Table of effective electron mass and band gap: crystals of four elements

The effective electron mass and band gap of 11 crystals of four elements were computed with VASP 6.6.1, using PBE+D3, and are shown in the following table. Structural relaxation was done beforehand, with PBEsol. The mean atomic mass column needs no calculation, since it follows from the formula alone.

```
crystal             electron mass (mₑ)  band gap (eV)  mean atomic mass (u)
MgZnHgTe3 (P3m1)                 0.049           0.42                112.18
Cd5TeSe2S2 (I-4m2)               0.075           0.53                 91.17
AlGaCu2O4 (P-31m)                0.569           1.51                 35.97
AlGaInN3 (P2_1)                  0.187           1.72                 42.26
Li2CdSiO4 (C2/m)                 0.442           2.37                 27.30
ZnBe6CdO8 (Imm2)                 0.454           2.90                 22.49
ZnCd3Se4O12 (P-1)                0.711           3.33                 45.52
ZnCdSe2O6 (P2_1/c)               0.662           3.40                 43.17
Si2GeSnO8 (C2)                   0.607           3.45                 31.29
La4SeSO12 (C2)                   1.281           3.71                 47.70
La2AlGaO6 (R-3)                  1.512           4.35                 47.05
```

The band gap ranges from 0.42 eV for MgZnHgTe3 to 4.35 eV for La2AlGaO6. In most cases, the crystals with a larger band gap are also those with a larger effective electron mass. The tendency does not hold for Li2CdSiO4 and AlGaCu2O4. With 2.37 eV against 1.51 eV, Li2CdSiO4 has the larger band gap, but with 0.442 mₑ against 0.569 mₑ, its effective electron mass is smaller. The mean band gap is 3.13 eV for the 8 crystals that contain oxygen and 0.89 eV for all others.

Measured band gaps are usually larger than those calculated with PBE+D3.